For 11 point defects in crystals that contain mercury, outward shift of the neighbours and maximum shift of a host atom were calculated with SevenNet-0 in SevenNet and are given in the table.

| crystal | crystal structure | defect | mean outward shift of neighbours (Å) | max. shift of a host atom (Å) |
|---|---|---|---|---|
| CdHg2Te2Se | P3m1 | Se-on-Te antisite (next to 1 Cd and 3 Hg), cell of 24 atoms | -0.11 | 0.13 |
| MgHgTeSe | P3m1 | Se-on-Te antisite, cell of 36 atoms | -0.15 | 0.17 |
| Mg5Hg3 | P6_3/mcm | Hg-on-Mg antisite (8-fold site), cell of 32 atoms | 0.10 | 0.17 |
| ZnHg2TeS2 | Imm2 | Hg-on-Te antisite, cell of 30 atoms | 0.13 | 0.20 |
| Hg2TeS | P-4m2 | Hg-on-Te antisite, −0.5% biaxial strain in the (001) plane, cell of 32 atoms | 0.08 | 0.27 |
| Zn2Hg2SeS3 | P3m1 | Se-on-Hg antisite (next to 3 S and 1 Se), cell of 32 atoms | -0.04 | 0.32 |
| Cd3Hg3Te4Se2 | P3m1 | Hg vacancy (site 1 of 3), cell of 35 atoms | -0.32 | 0.33 |
| CsHgF3 | P4/mmm | F vacancy (site 1 of 2), +2% biaxial strain in the (001) plane, cell of 29 atoms | 0.00 | 0.37 |
| HgZnTe2 | P3m1 | Te-on-Zn antisite (site 3 of 3), cell of 36 atoms | 0.27 | 0.48 |
| ZnHgS2 | R3m | S vacancy (next to 1 Hg and 3 Zn), cell of 27 atoms | -0.24 | 1.93 |
| Be2Hg5Te7 | R3m | Te vacancy (site 1 of 7), cell of 41 atoms | 0.00 | 3.56 |

The data gave no sign of a clear link between outward shift of the neighbours and maximum shift of a host atom. The outward shift of the neighbours ranged from -0.32 Å for the Hg vacancy in Cd3Hg3Te4Se2 to 0.27 Å for the Te-on-Zn antisite in HgZnTe2. Of the crystals listed, 4 contain selenium. Their mean outward shift of the neighbours was -0.15 Å, that of the others 0.05 Å.